**Calculated volume per atom, effective electron mass and minimum direct gap for crystals that contain yttrium**

I ran PBEsol calculations in VASP on 19 crystals that contain yttrium to get their volume per atom, effective electron mass and minimum direct gap. The table gives the results.

\begin{tabular}{lrrr}
\hline
crystal & volume per atom (Å³) & electron mass (mₑ) & minimum direct gap (eV) \\
\hline
CsYHgSe3 (Cmcm) & 30.5 & 0.213 & 1.4 \\
YSc2Al2N5 (I4mm) & 11.0 & 0.216 & 0.4 \\
Y2Ga3N5 (I4/mmm) & 11.8 & 0.223 & 0.4 \\
YGaN2 (Pmc2\_1) & 14.2 & 0.240 & 1.3 \\
Sr2YSbO6 (Fm-3m) & 14.3 & 0.360 & 3.7 \\
YScInN3 (Imm2) & 12.7 & 0.383 & 1.5 \\
YAl2GaN4 (C2/m) & 10.2 & 0.438 & 2.0 \\
YScInN3 (P3m1) & 12.7 & 0.464 & 2.0 \\
LiYO2 (I4\_1/amd) & 12.5 & 0.470 & 4.4 \\
LaY3O6 (R3) & 14.9 & 0.541 & 4.5 \\
YAlP2 (P3m1) & 25.1 & 0.552 & 1.5 \\
Y4N3F3 (C2) & 15.4 & 0.572 & 1.9 \\
YSc2AlO6 (P-6m2) & 12.2 & 0.621 & 3.5 \\
LaY3O6 (P3m1) & 13.9 & 0.955 & 4.2 \\
YCuTe2 (I-42d) & 32.0 & 1.011 & 1.2 \\
Y2Al3B3N8 (Pm) & 10.1 & 1.095 & 1.3 \\
YAlB2N4 (R3m) & 9.5 & 1.636 & 1.9 \\
YAs3O8 (Cm) & 11.0 & 1.692 & 1.9 \\
YTaNbInO8 (P2) & 12.3 & 1.857 & 3.5 \\
\hline
\end{tabular}

The volume per atom ranges from 9.5 Å³ for YAlB2N4 to 32.0 Å³ for YCuTe2. The volume per atom and the effective electron mass appear unrelated here. Averaged over the 9 crystals that contain nitrogen, the volume per atom is 12.0 Å³. For the rest it is 17.9 Å³.